### On the maximum atomic spin moment and band gap of sheets that contain iron

Calculations with PBEsol in GPAW provide the maximum atomic spin moment and band gap of 6 sheets that contain iron, which are set out in the table below. Structural relaxation had been performed earlier with PBE, and the resulting crystal structures were used as they were.

```
crystal      max. spin moment of an atom (μB)  band gap (eV)
MnFeP2Se6                                4.00           0.41
MnFeP2S6                                 3.98           0.74
ScFeCl6                                  3.82           0.78
FeCl3                                    3.81           0.40
Cr2InFeI4O4                              3.76           0.00
FeAu2SiS4                                3.12           0.21
```

Looking across the table, the band gap is mostly larger where the maximum atomic spin moment is larger, even if this does not hold for every pair of crystals. The comparison between MnFeP2Se6 and ScFeCl6 does not fit this picture. The maximum atomic spin moment of MnFeP2Se6 is 4.00 μB, larger than the 3.82 μB of ScFeCl6, but the band gap of MnFeP2Se6 is smaller, at 0.41 eV compared with 0.78 eV. Of all the crystals listed, MnFeP2Se6 shows the largest maximum atomic spin moment (4.00 μB), while the smallest maximum atomic spin moment belongs to FeAu2SiS4 (3.12 μB). ScFeCl6 and FeCl3 share almost the same maximum atomic spin moment (3.82 μB as against 3.81 μB), and yet the band gap of ScFeCl6, 0.78 eV, stands clearly apart from the 0.40 eV of FeCl3.